# Table of electron affinity and ionisation energy for films that contain hafnium

The 8 films that contain hafnium in the table come with their electron affinity and ionisation energy. These are PBEsol results from GPAW. Structure relaxation was done separately, with r2SCAN.

| crystal | crystal structure | film | electron affinity (eV) | ionisation energy (eV) |
|---|---|---|---|---|
| HfSnO4(110) | I4_1md | 9.6 Å | 5.6 | 7.92 |
| ZrHfTi2O8(100) | Imm2 | 10.1 Å | 5.4 | 7.12 |
| ZrHfS4(100) | I-4m2 | 7.6 Å | 5.0 | 5.77 |
| HfSiSe(100) | P4/nmm | 7.2 Å | 4.7 | 4.73 |
| HfTiO4(010) | P2_12_12 | 10.1 Å | 4.0 | 6.77 |
| HfO2(001) | Pbca | 15.1 Å | 4.0 | 7.29 |
| HfSiC2(11-20) | R3m | 4.9 Å | 3.7 | 3.76 |
| HfSe(11-20) | WC type | 7.0 Å | 3.7 | 3.72 |

Crystals with a higher ionisation energy mostly have a larger electron affinity as well. The tendency does not hold for HfO2(001) compared with ZrHfS4(100). HfO2(001) has the higher ionisation energy, 7.29 eV against 5.77 eV. Its electron affinity of 4.0 eV is still smaller than the 5.0 eV of ZrHfS4(100).